**Elastic constant C12, volume per atom, Debye temperature and formation energy of crystals of space group R3m**

This table lists the elastic constant C12, volume per atom, Debye temperature and formation energy of 16 crystals of space group R3m. The values were calculated with MACE-MPA-0+D3(BJ) in MACE.

```
crystal,C12 (GPa),volume per atom (Å³),elastic Debye temperature (K),formation energy (eV/atom)
AgBiPI,32.31,26.1,122.42,-0.115
LiBrO3,32.36,16.6,225.74,-0.792
Zn2Cd2Te3Se,34.91,30.3,173.77,-0.380
Zn2Cd2TeSe3,35.66,27.2,180.19,-0.511
Mg2Pb3SeS4,38.80,22.9,250.03,-0.928
In5Sb2AsP2,41.15,29.8,199.49,-0.083
MgZn3CdS5,51.62,21.1,289.41,-0.937
Al2GaIn4P7,58.11,23.4,341.90,-0.294
CuSiPS,72.74,17.3,350.50,-0.376
MgGeN2,79.23,12.2,564.01,-0.545
MgZn2CdO4,87.15,13.1,349.57,-1.753
YSc2InN4,109.73,12.4,653.55,-1.456
Sc2Zn2CdO6,121.19,13.0,377.92,-2.410
ScInCdO4,126.05,13.9,333.87,-2.265
Zn2Al2CdO6,132.74,11.3,421.83,-2.140
YSc2Al2N5,139.45,10.6,798.48,-1.638
```

- YSc2Al2N5 has an elastic constant C12 of 139.45 GPa. This is the highest elastic constant C12 in the table. AgBiPI has the lowest elastic constant C12, at 32.31 GPa.
- Most crystals with a higher elastic constant C12 also show a higher Debye temperature. This does not have to hold for every pair.
- The trend does not hold for ScInCdO4 and MgGeN2. ScInCdO4 has an elastic constant C12 of 126.05 GPa, while MgGeN2 has 79.23 GPa. However, ScInCdO4 has a Debye temperature of 333.87 K, which is lower than the 564.01 K of MgGeN2.
- Zn2Cd2TeSe3 and LiBrO3 also do not follow the tendency. Of the two, Zn2Cd2TeSe3 has the higher elastic constant C12, 35.66 GPa compared with 32.36 GPa. Its Debye temperature, however, is lower. It is 180.19 K for Zn2Cd2TeSe3 and 225.74 K for LiBrO3.
- Of the crystals in the table, 4 contain scandium. Their mean elastic constant C12 is 124.10 GPa. The mean elastic constant C12 of all others is 58.06 GPa.